## Young's modulus and density of crystals that contain bismuth

This table holds calculated Young's modulus and density for 7 crystals that contain bismuth. The calculations used PBE+D3(BJ) and were run in the unnamed plane-wave code. Mean atomic mass comes from the chemical formula, not from the calculations.

```
crystal   structure  Young's modulus (GPa)  mean atomic mass (u)  density (g/cm³)
BiSbTe3         R3m                   61.3                   143              7.3
Bi2S3          R-3m                   58.7                   103              6.7
Bi2Te2Se       R-3m                   58.0                   150              7.9
Bi4Te5Se        R3m                   57.5                   155              7.9
Bi2Te3         R-3m                   57.4                   160              7.9
Bi2Te2S        R-3m                   57.2                   141              7.6
Bi2Te2O        R-3m                   48.9                   138              8.6
```

The density and the Young's modulus tend to move in opposite directions in this table. An exception: Bi2Te2Se has a higher density than Bi2Te2S (7.9 g/cm³ against 7.6 g/cm³), yet its Young's modulus of 58.0 GPa is higher than the 57.2 GPa of Bi2Te2S.